## Results for crystals of three elements, mean nearest-neighbour distance and density

For 17 crystals of three elements, I calculated mean nearest-neighbour distance and density with r2SCAN in the unnamed plane-wave code, and the table collects them. Unlike the other columns, the mean atomic mass follows from the formula alone.

| crystal | structure | mean nearest-neighbour distance (Å) | mean atomic mass (u) | density (g/cm³) |
|---|---|---|---|---|
| ZrW3N4 | Pm-3m | 2.194 | 87.35 | 13.7 |
| NiCuRu | P3m1 | 2.507 | 74.44 | 10.3 |
| HfWO4 | Pmn2_1 | 2.006 | 71.05 | 9.9 |
| ZrHfC | R3m | 2.275 | 93.91 | 9.3 |
| ScHfSb | P4/nmm | 2.953 | 115.07 | 8.4 |
| ZrRuN | P4/nmm | 2.127 | 68.77 | 8.1 |
| Hg5Te4Se | R3m | 2.794 | 159.23 | 7.7 |
| HfSnO4 | C2/m | 2.047 | 60.20 | 7.2 |
| Al5Cu3Ru2 | C2/m | 2.506 | 52.77 | 6.7 |
| La3YO6 | Cm | 2.343 | 60.16 | 6.4 |
| In5AuSe8 | F-43m | 2.644 | 100.20 | 6.3 |
| Ba3MoO6 | C2/m | 2.145 | 60.39 | 5.9 |
| TiAlN2 | P4/mmm | 2.068 | 25.72 | 4.7 |
| Al2InAs3 | P3m1 | 2.481 | 65.59 | 4.4 |
| ScAlO3 | P4/mbm | 1.913 | 23.99 | 4.3 |
| MgGeO2 | P2_1/m | 1.906 | 32.23 | 3.9 |
| Al11InO17 | P6_3/mmc | 1.830 | 23.57 | 3.7 |

By and large, the mean atomic mass is higher for crystals whose mean nearest-neighbour distance is larger. Against the tendency, Al5Cu3Ru2 and HfWO4 stand the other way round in mean atomic mass: Al5Cu3Ru2 has the larger mean nearest-neighbour distance (2.506 Å vs. 2.006 Å), but a mean atomic mass of 52.77 u, which is lower than 71.05 u. The largest mean nearest-neighbour distance in the table belongs to ScHfSb at 2.953 Å, and the smallest to Al11InO17 at 1.830 Å.